Here we collect the volume per atom and density of 16 crystals of space group P-6 that contain nitrogen. The values come from calculations with PBEsol, run in VASP 6.6.1. The mean atomic mass is set by the formula of each crystal. The calculations do not affect it.

| crystal | volume per atom (Å³) | mean atomic mass (u) | density (g/cm³) |
|---|---|---|---|
| TaNb2V3N6 | 10.31 | 50.30 | 8.1 |
| TiMoN2 | 10.31 | 42.96 | 6.9 |
| TaCrWN3 | 10.34 | 76.47 | 12.3 |
| ZrVRuN3 | 10.44 | 47.54 | 7.6 |
| NbAlN2 | 10.56 | 36.98 | 5.8 |
| Ta2Nb2VMoN6 | 10.77 | 64.89 | 10.0 |
| TaRuN2 | 10.81 | 77.51 | 11.9 |
| NbMoN2 | 10.96 | 54.22 | 8.2 |
| TaMoN2 | 10.97 | 76.23 | 11.5 |
| Si3Ge3N8 | 11.36 | 29.59 | 4.3 |
| TaNbCN | 11.60 | 74.97 | 10.7 |
| Si3Sn3N8 | 13.09 | 39.46 | 5.0 |
| Na3Sc3Ga2N6 | 13.16 | 30.52 | 3.9 |
| Si3Pb3N8 | 13.72 | 58.42 | 7.1 |
| Ba3Sr3V2N6 | 21.85 | 61.48 | 4.7 |
| Ge3Sn3P7N | 24.96 | 57.49 | 3.8 |

The lowest density belongs to Ge3Sn3P7N (3.8 g/cm³). The highest belongs to TaCrWN3 (12.3 g/cm³). Crystals with a higher mean atomic mass mostly have a higher density as well. An exception is Ba3Sr3V2N6. Its mean atomic mass of 61.48 u is higher than the 47.54 u of ZrVRuN3. Its density of 4.7 g/cm³ is lower than the 7.6 g/cm³ of ZrVRuN3. Ba3Sr3V2N6 is less dense than ZrVRuN3, although its atoms are heavier. The reason is that they take up more room: 21.85 Å³ per atom against 10.44 Å³.